## Debye temperature, shear modulus and formation energy of crystals that contain tin

The Debye temperature, shear modulus and formation energy given below for 12 crystals that contain tin were obtained from PBE calculations performed with SIESTA. We note that the mean atomic mass follows from the composition and was not computed.

| crystal | structure | mean atomic mass (u) | elastic Debye temperature (K) | shear modulus (GPa) | formation energy (eV/atom) |
|---|---|---|---|---|---|
| Sc2SnPbO6 | R-3 | 51.18 | 417.99 | 55 | −2.3863 |
| Ti2SnPbO6 | R-3 | 51.76 | 336.21 | 34 | −2.2141 |
| Sr2HfSnO6 | C2/m | 56.84 | 459.44 | 75 | −2.8604 |
| CuSnP2 | I-42d | 61.05 | 250.21 | 20 | 0.0319 |
| Ba2TaSnO6 | Fm-3m | 67.03 | 397.03 | 64 | −2.6133 |
| Li2LaSn | Heusler | 67.88 | 288.95 | 31 | −0.4913 |
| Ti2ZnSn | Pmmm | 69.96 | 375.23 | 57 | −0.2379 |
| BaSnS2 | R-3m | 80.04 | 254.39 | 25 | −1.3324 |
| TiSnSe4 | Imma | 80.41 | 202.35 | 17 | −0.7238 |
| SnPbBi2O6 | R-3 | 83.99 | 261.29 | 33 | −1.2241 |
| NiCu2AuSn4 | P3m1 | 107.20 | 241.84 | 35 | −0.0320 |
| InAg2Sn | Cmmm | 112.32 | 100.87 | 6 | 0.0619 |

The values of shear modulus span the interval between 6 GPa, for InAg2Sn, and 75 GPa, for Sr2HfSnO6. There is a broad tendency for the shear modulus to increase with the Debye temperature: entries with a higher Debye temperature mostly show a higher shear modulus.

Li2LaSn and NiCu2AuSn4 provide a counterexample. The Debye temperature of Li2LaSn is higher (288.95 K against 241.84 K), but the shear modulus of Li2LaSn is lower (31 GPa against 35 GPa). Averaged over the 5 crystals that contain oxygen, the shear modulus is 52 GPa. For the other crystals the average is 27 GPa.